**Table of gap between filled and empty levels, change in volume per atom and distance to the site's neighbours for point defects in crystals that contain silicon**

For 7 point defects in crystals that contain silicon, we calculated the gap between filled and empty levels, change in volume per atom and distance to the site's neighbours with rVV10 in the unnamed plane-wave code, and the results are gathered in the table below.

```
crystal   crystal structure                      defect  gap between filled and empty levels (eV)  change in volume (%)  mean distance to neighbours (Å)
SiBi4Te7              P-3m1  Sb-doped, cell of 48 atoms                                      0.38                 −0.04                             3.20
SiSnS4                P-4m2  Br-doped, cell of 24 atoms                                      0.00                  2.65                             2.48
SiSe2                  Ibam   V-doped, cell of 36 atoms                                      0.67                 −0.22                             2.37
SiS2                   Ibam  Ga-doped, cell of 36 atoms                                      0.00                 −0.12                             2.31
YSiTe3                P-31m   P-doped, cell of 30 atoms                                      0.00                 −2.46                             2.21
InSiTe3               P-31m   S-doped, cell of 30 atoms                                      0.07                 −1.48                             2.15
CuSiO3                 Pmma                      25% Sn                                      0.29                  3.31                             1.97
```

If we compare the gap between filled and empty levels with the change in volume per atom, no consistent pattern appears for these crystals.